We calculated the work function and density of states near the Fermi level of 12 films that contain aluminium at the PBE level with CP2K 2026.2. The values are listed in the table below. Structural relaxation had been carried out with PBEsol before the present calculations.

| crystal | crystal structure | film | work function (eV) | DOS within 0.2 eV of the Fermi level (states/eV per atom) |
|---|---|---|---|---|
| AlPt3(101) | I4/mcm | 8.9 Å | 5.2 | 0.87 |
| Al3CoPtIr(110) | P4mm | 8.1 Å | 5.1 | 0.62 |
| Al2CoNi(110) | P4/mmm | 8.0 Å | 5.0 | 0.61 |
| AlRu(110) | CsCl type | 8.4 Å | 4.9 | 0.85 |
| AlCo(110) | CsCl type | 4.0 Å | 4.8 | 1.49 |
| Al3NiRu(110) | I4mm | 4.3 Å | 4.8 | 0.55 |
| TiTaAl2(110) | Pmmm | 4.6 Å | 4.7 | 1.24 |
| MnAl2B6(10-11) | – | 12 Å, Mn at the surface | 4.6 | 0.24 |
| Al4CuRu(11-20) | R-3m | 4.1 Å | 4.5 | 0.75 |
| Al2Cu3(100) | C2/m | 3.5 Å | 4.4 | 0.38 |
| TiAl2(010) | – | 12 Å, Al at the surface | 4.4 | 0.46 |
| NbAl3(100) | I4/mmm | 3.8 Å | 4.3 | 0.96 |

The work function and the density of states near the Fermi level do not appear to be correlated in any obvious way for these crystals. The density of states near the Fermi level ranges from 0.24 states/eV per atom for MnAl2B6(10-11) to 1.49 states/eV per atom for AlCo(110).